## Crystals of four elements: computed minimum direct gap and effective electron mass

We look at 15 crystals of four elements in this table. The minimum direct gap and effective electron mass were calculated with GLLB-SC, using GPAW. We did not relax the structures with the same method. That step was done with PBEsol. The mean atomic mass is listed for comparison. It is worked out from the formula alone.

\begin{tabular}{lrrrr}
\hline
crystal & structure & minimum direct gap (eV) & mean atomic mass (u) & electron mass (mₑ) \\
\hline
Ge5Te2Se2S & Cm & 0.56 & 80.84 & 0.14 \\
Mg2Cd4Te5Se & Pmm2 & 2.14 & 101.27 & 0.15 \\
ScGaIn2N4 & Cm & 2.06 & 50.04 & 0.18 \\
SiGe3Sn2N8 & Cm & 2.21 & 42.53 & 0.19 \\
ScAl2GaN4 & P-42m & 5.29 & 28.08 & 0.30 \\
LiBiTeSe & Pmn2\_1 & 1.80 & 105.62 & 0.31 \\
GeSnTeSe & R3m & 0.39 & 99.48 & 0.34 \\
ZrZnAl2N4 & Pm & 4.18 & 33.32 & 0.36 \\
Be3CdSeS3 & P3m1 & 3.64 & 39.32 & 0.45 \\
TlPbBrCl2 & Pmma & 3.93 & 112.48 & 0.54 \\
RbLiTa2O6 & R32 & 4.66 & 55.03 & 0.60 \\
MgScSe2I & I-4m2 & 3.78 & 70.82 & 0.62 \\
BaZr2PbO6 & Amm2 & 6.40 & 62.30 & 0.86 \\
BaZrCl2O2 & P4mm & 4.49 & 55.24 & 0.86 \\
MgZrB2O6 & R-3 & 7.80 & 23.31 & 2.12 \\
\hline
\end{tabular}

In most cases a larger minimum direct gap goes with a larger effective electron mass. Compare ScAl2GaN4 with MgScSe2I. The minimum direct gap is 5.29 eV for ScAl2GaN4 and 3.78 eV for MgScSe2I. By the tendency, you would expect the opposite of what we find: the effective electron mass of ScAl2GaN4 is smaller, 0.30 mₑ against 0.62 mₑ. Mg2Cd4Te5Se and GeSnTeSe are another exception. Mg2Cd4Te5Se has the larger minimum direct gap (2.14 eV against 0.39 eV). Yet its effective electron mass is smaller: 0.15 mₑ against 0.34 mₑ. Of all crystals here, MgZrB2O6 has the largest effective electron mass: 2.12 mₑ. Ge5Te2Se2S has the smallest effective electron mass: 0.14 mₑ. The mean effective electron mass is 1.11 mₑ for the 4 crystals that contain oxygen. It is 0.33 mₑ for all the others.